Using LAK as implemented in VASP, the mean nearest-neighbour distance, band gap and density were calculated for 6 crystals of space group C222. The results are shown below.

```
crystal   mean nearest-neighbour distance (Å)  band gap (eV)  density (g/cm³)
Al3SbAs2                                2.533           1.56            3.780
Ti2Si3Ge                                2.563           0.00            4.777
Hf3TiO8                                 2.014           3.56            7.304
ZrHf3O8                                 2.062           4.96            7.351
Hf3SnO8                                 2.056           4.82            7.725
TiTa3Si8                                2.535           0.00            7.734
```

Here the mean nearest-neighbour distance and the band gap tend to move in opposite directions. A case that runs against it is ZrHf3O8, whose mean nearest-neighbour distance of 2.062 Å exceeds the 2.014 Å of Hf3TiO8, while its band gap of 4.96 eV is larger than the value for Hf3TiO8, 3.56 eV. Of the crystals in the table, 3 contain oxygen. Their mean band gap is 4.45 eV, compared with 0.52 eV for all the others.